**Crystals that contain copper: minimum optical phonon frequency and bulk modulus**

The table below gives minimum optical phonon frequency and bulk modulus for 8 crystals that contain copper, calculated with EAM using LAMMPS 22 Jul 2025.

| crystal | min. optical phonon at Γ (cm⁻¹) | bulk modulus (GPa) |
|---|---|---|
| Co3Ni3Cu2 (Pmm2) | 120 | 163.2 |
| Co3NiCu (Imm2) | 101 | 167.0 |
| Co2CuPt (Cm) | 99 | 181.6 |
| Co2NiCu (R3m) | 91 | 159.0 |
| Co7Cu (P4/mmm) | 75 | 167.0 |
| CuAgPt (P3m1) | 64 | 147.4 |
| TaCu5 (P6_322) | 61 | 132.0 |
| Co3NiCu5Pt (P4mm) | 49 | 152.2 |

The highest minimum optical phonon frequency here is that of Co3Ni3Cu2, 120 cm⁻¹, and the lowest is that of Co3NiCu5Pt, 49 cm⁻¹. Across the table, a higher bulk modulus tends to go with a higher minimum optical phonon frequency. Co2CuPt and Co3Ni3Cu2 go against this tendency. Co2CuPt has the higher bulk modulus of the two (181.6 GPa against 163.2 GPa), yet its minimum optical phonon frequency (99 cm⁻¹) is lower than that of Co3Ni3Cu2 (120 cm⁻¹).